## Elastic constant C33 and volume per atom calculated for crystals of space group R-3m

Calculated values of elastic constant C33 and volume per atom are given below for 15 crystals of space group R-3m. All were obtained with SevenNet-l3i5+D3(BJ) using SevenNet 0.13.0.

| crystal | C33 (GPa) | volume per atom (Å³) |
|---|---|---|
| Bi2Se3 | 30 | 28.3 |
| Cs2CdS2O6 | 30 | 18.0 |
| BiSbTeSe2 | 32 | 28.9 |
| Bi2Te2S | 37 | 30.4 |
| Bi2S3 | 41 | 25.1 |
| Bi2Te3 | 45 | 33.6 |
| NaBiSe2 | 50 | 25.9 |
| KN3 | 56 | 20.7 |
| Sb2Se3 | 57 | 25.9 |
| NaAsSe2 | 65 | 22.7 |
| Li3AgH4 | 73 | 8.6 |
| NaN3 | 115 | 14.5 |
| Ba2SrNb2O8 | 188 | 17.2 |
| Sr3Nb2O8 | 206 | 15.9 |
| SrZn3O4 | 235 | 11.4 |

- The elastic constant C33 is mostly lower where the volume per atom is larger.
- An exception is formed by Bi2Te3 and Cs2CdS2O6: the volume per atom of Bi2Te3 (33.6 Å³) is larger than that of Cs2CdS2O6 (18.0 Å³), yet its elastic constant C33 (45 GPa) is higher than that of Cs2CdS2O6 (30 GPa).
- In the series Bi2S3 25.1 Å³, Bi2Se3 28.3 Å³, Bi2Te3 33.6 Å³, a single element is replaced by the next one down its group, and the volume per atom rises at each step.